The table below lists the maximum gap near the Fermi level, outward shift of the neighbours, defect formation energy and maximum shift of a host atom of 7 point defects in crystals that contain strontium, all calculated with LDA in VASP.

```
crystal	crystal structure	defect	max. gap near the Fermi level (eV)	mean outward shift of neighbours (Å)	defect formation energy (eV)	max. shift of a host atom (Å)
SrAu2Se4	I4_1/a	Au vacancy, cell of 27 atoms	0.4	-0.4	1.7	0.959
SrSe2	I4/mcm	Sr vacancy, cell of 23 atoms	0.5	0.0	1.1	0.153
Sr3ZrTi2O9	P-3m1	Sr vacancy (site 2 of 2), cell of 29 atoms	2.3	0.1	9.3	0.115
SrF2	fluorite	Sr vacancy, cell of 23 atoms	7.0	0.1	2.2	0.148
Ba2SrTi3O9	P4mm	O vacancy (site 6 of 6), cell of 29 atoms	2.0	0.2	5.5	0.216
Sr2CaF6	P-3m1	Ca vacancy, cell of 35 atoms	6.9	0.2	14.6	0.224
Sr4SiIBr3	P-43m	Sr vacancy, cell of 35 atoms	0.2	0.9	1.7	2.472
```

No crystal in the table exceeds the Ca vacancy in Sr2CaF6 in defect formation energy, which reaches 14.6 eV there, and none falls below the Sr vacancy in SrSe2, at 1.1 eV. As a rule, though not a strict one, the crystals with a higher defect formation energy are also those with a larger maximum gap near the Fermi level. The tendency does not always hold. For the Sr vacancy in Sr3ZrTi2O9 the defect formation energy is 9.3 eV, for the Sr vacancy in SrF2 it is 2.2 eV. The maximum gap near the Fermi level of the Sr vacancy in Sr3ZrTi2O9 is 2.3 eV, which is smaller than the 7.0 eV of the Sr vacancy in SrF2.